Calculations with MACE-MPA-0 in MACE 0.3.16 gave the maximum zone-centre phonon frequency without LO shift and formation energy of 10 crystals that contain indium, which are listed in the table. The mean atomic mass column followed directly from each formula and was not calculated.

| crystal | max. phonon at Γ, no LO shift (cm⁻¹) | mean atomic mass (u) | formation energy (eV/atom) |
|---|---|---|---|
| ScInN2 (Cm) | 547.0 | 46.9 | -0.82 |
| In4CuPd (I422) | 177.0 | 104.9 | -0.21 |
| In2Au2Pd (P-3m1) | 137.2 | 146.0 | -0.21 |
| La2InRuO6 (I4/m) | 629.8 | 59.0 | -2.38 |
| InAgAsCl (R3m) | 218.5 | 83.3 | -0.38 |
| AlInP2 (P-4m2) | 391.6 | 50.9 | -0.42 |
| Sc2GaInO6 (P-3m1) | 587.6 | 37.0 | -2.63 |
| LiInO (P4_222) | 784.1 | 45.9 | -1.05 |
| AlInAsP (Pmn2_1) | 409.6 | 61.9 | -0.38 |
| Li4In2CoCu (R3m) | 384.0 | 47.5 | -0.12 |

LiInO had the highest maximum zone-centre phonon frequency without LO shift, at 784.1 cm⁻¹, and In2Au2Pd the lowest, at 137.2 cm⁻¹. In general, the maximum zone-centre phonon frequency without LO shift was lower where the formation energy was higher.

LiInO and Sc2GaInO6 went against this tendency. LiInO had the higher formation energy (-1.05 eV/atom against -2.63 eV/atom), yet its maximum zone-centre phonon frequency without LO shift (784.1 cm⁻¹) was higher than that of Sc2GaInO6 (587.6 cm⁻¹). For the 3 entries that contain oxygen, the mean maximum zone-centre phonon frequency without LO shift came to 667.2 cm⁻¹. For the others it came to 323.6 cm⁻¹.